Density and volume per atom of crystals that contain platinum

14 crystals that contain platinum. Columns: density and volume per atom. Values calculated with PET-OMat-S, run in UPET. The mean atomic mass column comes from the formula, not from the calculations.

| crystal | structure | mean atomic mass (u) | density (g/cm³) | volume per atom (Å³) |
|---|---|---|---|---|
| MnAl5Co2CuPt | Pm | 56.63 | 7.33 | 12.8 |
| Co5PtSi3 | Amm2 | 63.78 | 8.81 | 12.0 |
| Al5PtRh4 | P4/m | 74.16 | 8.95 | 13.8 |
| Fe4Ni3Pt | I4/mmm | 74.32 | 10.32 | 12.0 |
| Al4PtRh2Ru | P4mm | 76.24 | 9.19 | 13.8 |
| FeCo2Pt | P-6m2 | 92.20 | 12.21 | 12.5 |
| CoNi2Pt | Cmmm | 92.85 | 12.61 | 12.2 |
| NiPdPt2 | Pmmm | 138.82 | 15.99 | 14.4 |
| LiPdPt3 | P2/m | 139.72 | 15.59 | 14.9 |
| GdZnHgPt | F-43m | 154.57 | 12.47 | 20.6 |
| PtTe | wurtzite | 161.34 | 9.78 | 27.4 |
| MnPt7 | Cmmm | 177.56 | 19.18 | 15.4 |
| Pt7Ir | Cmmm | 194.72 | 20.89 | 15.5 |
| Hg2Pt | antifluorite | 198.75 | 14.25 | 23.2 |

Averaged over the 4 crystals that contain cobalt, the volume per atom is 12.4 Å³. Over the rest it is 17.1 Å³. In most rows a higher mean atomic mass goes with a larger volume per atom. CoNi2Pt vs Al5PtRh4: the mean atomic mass of CoNi2Pt is higher (92.85 u vs 74.16 u), its volume per atom smaller (12.2 Å³ vs 13.8 Å³). Contrary to the trend.